## Table of longitudinal speed of sound, density, shear modulus and elastic constant C11 for crystals that contain selenium

Below you find the longitudinal speed of sound, density, shear modulus and elastic constant C11 for 12 crystals that contain selenium. The numbers are calculated values. We used SevenNet-l3i5 in SevenNet 0.13.0.

```
crystal              longitudinal speed of sound (km/s)  density (g/cm³)  shear modulus (GPa)  C11 (GPa)
NaLiSe2 (P6_3/mmc)                                2.857            3.415                 4.41      29.69
Na3CaBiSe4 (P-43m)                                3.190            3.552                 6.59      40.57
Sc2GeTe2Se2 (R-3m)                                2.229            4.585                 6.96      44.45
Mg2GeSnSe6 (R3)                                   3.865            4.865                14.62      83.53
Zn3CdSe3S (R3m)                                   4.055            4.946                18.99      86.31
Cd5Te2SeS2 (R3m)                                  3.380            5.187                13.60      62.59
Mg2ZnCdSe4 (P4/mmm)                               4.498            5.250                30.35     104.39
CdSe (zinc blende)                                3.443            5.308                13.74      55.41
SnSe2 (Fd-3m)                                     2.907            5.380                13.19      41.42
GaW4Se8 (F-43m)                                   3.723            8.791                30.46     117.36
Pd3Bi2Se2 (R-3m)                                  3.119            9.764                19.65      82.94
PtSe (rock salt)                                  3.852           12.190                32.74     220.66
```

Compare the density with the shear modulus. On the whole, a higher density comes with a higher shear modulus. SnSe2 and Zn3CdSe3S break the pattern. SnSe2 has the higher density, at 5.380 g/cm³ against 4.946 g/cm³. Its shear modulus, 13.19 GPa, is lower than the 18.99 GPa of Zn3CdSe3S. The density of Mg2ZnCdSe4 is 5.250 g/cm³, that of CdSe is 5.308 g/cm³. These are close. Yet the shear modulus is 30.35 GPa for Mg2ZnCdSe4 and 13.74 GPa for CdSe. The highest density belongs to PtSe (12.190 g/cm³). The lowest density belongs to NaLiSe2 (3.415 g/cm³).